Densities of states near the Fermi level, crystals that contain iridium

Listed below are 14 crystals that contain iridium. Their densities of states near the Fermi level were calculated in SIESTA with LDA. Crystal structures relaxed with PBEsol before these calculations. Mean atomic mass follows from the formula, not from the calculations. Some of these crystals exist only on paper, and calculations of this kind cannot tell whether they can be made.

| crystal | structure | DOS within 0.2 eV of the Fermi level (states/eV per atom) | mean atomic mass (u) |
|---|---|---|---|
| CoIrRu2 | P-6m2 | 1.00 | 113.32 |
| MnAlNiIr | Pmmm | 0.51 | 83.21 |
| RhIr3 | C2/m | 0.97 | 169.89 |
| PtIrSiGe | Pmc2_1 | 0.15 | 122.00 |
| Ti2Ta2NiIr5 | P4mm | 0.89 | 147.74 |
| PtIr7 | Fmm2 | 1.24 | 192.58 |
| TiCo3Ir3Mo | P-4m2 | 0.72 | 112.16 |
| Al4NiIrRu2 | Pmm2 | 0.21 | 70.12 |
| Li3Hf2Ir3B | R3m | 0.63 | 107.25 |
| Co2NiIrGe4 | Pm | 0.48 | 82.41 |
| Li3Ti2Ir3B | R3m | 0.65 | 78.22 |
| Ag2RhIr | P3m1 | 0.89 | 127.72 |
| Ir3Ru4 | R-3m | 0.92 | 140.13 |
| Co2IrSi3 | P4/mmm | 0.68 | 65.72 |

- PtIr7 has the highest density of states near the Fermi level (1.24 states/eV per atom), and PtIrSiGe has the lowest density of states near the Fermi level (0.15 states/eV per atom).
- Where density of states near the Fermi level is higher, mean atomic mass is mostly higher as well.
- Against the trend, Co2IrSi3 has a higher density of states near the Fermi level than PtIrSiGe, 0.68 states/eV per atom against 0.15 states/eV per atom, while its mean atomic mass of 65.72 u is lower than the 122.00 u of PtIrSiGe.